Below are 6 films with (110) faces. For each, density of states near the Fermi level and surface energy were computed with PBE in VASP 6.6.1.

```
crystal,crystal structure,film,DOS within 0.2 eV of the Fermi level (states/eV per atom),surface energy (J/m²)
LiInO(110),P4/mmm,6.4 Å,0.187,0.4
Au(110),bcc,11.7 Å,0.314,0.8
AlNiAg(110),I4mm,8.5 Å,0.455,1.2
IrO2(110),rutile,16.0 Å,0.620,1.4
TiAlCoNi(110),P4mm,6.3 Å,0.741,1.6
TiAlAgRu(110),F-43m,4.4 Å,0.885,1.4
```

The surface energy ranges from 0.4 J/m² for LiInO(110) to 1.6 J/m² for TiAlCoNi(110). Sort the rows by surface energy, and the density of states near the Fermi level mostly rises along with it. TiAlCoNi(110) breaks the tendency. With 1.6 J/m², its surface energy is higher than the 1.4 J/m² of TiAlAgRu(110). Its density of states near the Fermi level of 0.741 states/eV per atom is lower than the 0.885 states/eV per atom of TiAlAgRu(110). Averaged over the 3 crystals that contain aluminium, the surface energy is 1.4 J/m². Over all other crystals it is 0.9 J/m².